Comparing single layers by electron affinity, band gap and ionisation energy

Here we collect 11 single layers and their electron affinity, band gap and ionisation energy. Every value was calculated with HSE03, using VASP 6.6.1. The structures used here come from an earlier relaxation with PBE.

<table>
<tr><th>crystal</th><th>electron affinity (eV)</th><th>band gap (eV)</th><th>ionisation energy (eV)</th></tr>
<tr><td>Ge2TeSe</td><td>3.3</td><td>1.22</td><td>4.52</td></tr>
<tr><td>ZnO</td><td>3.1</td><td>1.95</td><td>5.08</td></tr>
<tr><td>SbAsTe2Se</td><td>4.3</td><td>0.93</td><td>5.18</td></tr>
<tr><td>CaCdH4O4</td><td>1.5</td><td>4.07</td><td>5.59</td></tr>
<tr><td>CaMgH4O4</td><td>1.2</td><td>4.63</td><td>5.78</td></tr>
<tr><td>GaSe</td><td>3.7</td><td>2.48</td><td>6.20</td></tr>
<tr><td>Ga7InSe5S3</td><td>3.9</td><td>2.44</td><td>6.34</td></tr>
<tr><td>Ga2SeS</td><td>3.7</td><td>2.69</td><td>6.40</td></tr>
<tr><td>CrCoS2Br2</td><td>5.4</td><td>1.20</td><td>6.63</td></tr>
<tr><td>Cr3CoS4Br4</td><td>5.6</td><td>1.16</td><td>6.77</td></tr>
<tr><td>ZrSnS4</td><td>6.2</td><td>0.90</td><td>7.12</td></tr>
</table>

On the whole, the band gap and the electron affinity move in opposite directions: a larger band gap tends to come with a smaller electron affinity. The trend breaks for Ga2SeS and ZnO. Ga2SeS has a band gap of 2.69 eV and ZnO one of 1.95 eV, yet the electron affinity is 3.7 eV for Ga2SeS and 3.1 eV for ZnO, so larger for Ga2SeS.

Ga7InSe5S3 and Ge2TeSe are a further case. With a band gap of 2.44 eV against 1.22 eV, Ga7InSe5S3 has the larger band gap, and still its electron affinity is larger: 3.9 eV for Ga7InSe5S3, 3.3 eV for Ge2TeSe. Averaged over the 3 crystals that contain oxygen, the electron affinity is 1.9 eV. For the rest it is 4.5 eV.